I used the unnamed code with r2SCAN+D3(BJ) to calculate the band gap and volume per atom for 9 crystals that contain zinc. The table gives the values I obtained. The column with the mean atomic mass only depends on the formula, so it is not a calculated result.

| crystal | structure | band gap (eV) | mean atomic mass (u) | volume per atom (Å³) |
|---|---|---|---|---|
| ZnHgTeSe | P3m1 | 0.2 | 118.14 | 28.44 |
| ZnGeP2 | I-42d | 1.4 | 49.99 | 19.60 |
| ZnS | P6_3mc | 2.8 | 48.72 | 19.28 |
| ZnSn2O3 | P2_1/m | 1.2 | 58.47 | 17.06 |
| ZnSn3O4 | I4mm | 1.5 | 60.69 | 16.71 |
| LiZnP | half-Heusler | 1.5 | 34.43 | 15.10 |
| KZnF3 | cubic perovskite | 4.7 | 32.29 | 13.11 |
| MgTiZnSnO6 | R3 | 3.3 | 35.23 | 10.74 |
| ZnIn2SiO6 | I4/m | 1.2 | 41.91 | 10.19 |

- When I compared the mean atomic mass with the volume per atom, a higher mean atomic mass was most of the time linked to a larger volume per atom.
- For ZnSn3O4 and ZnGeP2, the relation is reversed. The mean atomic mass of ZnSn3O4 is higher (60.69 u against 49.99 u), but its volume per atom is smaller (16.71 Å³ against 19.60 Å³).
- Of all the crystals in the table, ZnHgTeSe has the largest volume per atom (28.44 Å³) and ZnIn2SiO6 the smallest (10.19 Å³).